## Computed mean nearest-neighbour distance, surface energy, ionisation energy and minimum direct gap for films with (010) faces

The table lists mean nearest-neighbour distance, surface energy, ionisation energy and minimum direct gap for 11 films with (010) faces, all computed with PBEsol in Quantum ESPRESSO.

| crystal | crystal structure | film | mean nearest-neighbour distance (Å) | surface energy (J/m²) | ionisation energy (eV) | minimum direct gap (eV) |
|---|---|---|---|---|---|---|
| Li2AgCl3(010) | Immm | 10.5 Å | 2.53 | 0.17 | 5.8 | 2.998 |
| Mg4CdO5(010) | Immm | 8.7 Å | 2.12 | 0.81 | 5.0 | 2.224 |
| Bi2O3(010) | P2_1/c | 12.1 Å | 2.14 | 0.38 | 5.1 | 2.343 |
| PbF2(010) | Pnma | 3.9 Å | 2.31 | 0.22 | 6.9 | 4.516 |
| RbKCu2O4(010) | Amm2 | 9.4 Å | 2.02 | 0.22 | 3.6 | 0.886 |
| NaLiAl2O4(010) | C2/m | 5.7 Å | 1.86 | 1.55 | 5.6 | 3.591 |
| YTlBr4(010) | Cmmm | 5.2 Å | 2.84 | 0.04 | 6.5 | 3.302 |
| Zn5TeSe3S(010) | Imm2 | 6.0 Å | 2.39 | 0.43 | 5.2 | 1.510 |
| Pb6Te3Se2S(010) | C2/m | 19.9 Å | 2.98 | 0.41 | 4.6 | 0.426 |
| HfO2(010) | Pca2_1 | 5.0 Å | 2.00 | 1.81 | 7.2 | 3.698 |
| AlGa2B3N6(010) | Cm | 4.3 Å | 1.58 | 1.49 | 5.0 | 0.606 |

The minimum direct gap and the ionisation energy tend to move together: larger minimum direct gap, higher ionisation energy. Compare Mg4CdO5(010) and Zn5TeSe3S(010): the minimum direct gap of Mg4CdO5(010) is larger (2.224 eV against 1.510 eV), while its ionisation energy is lower (5.0 eV against 5.2 eV). At 4.516 eV, the minimum direct gap of PbF2(010) is the largest here. The minimum direct gap of Pb6Te3Se2S(010), 0.426 eV, is the smallest.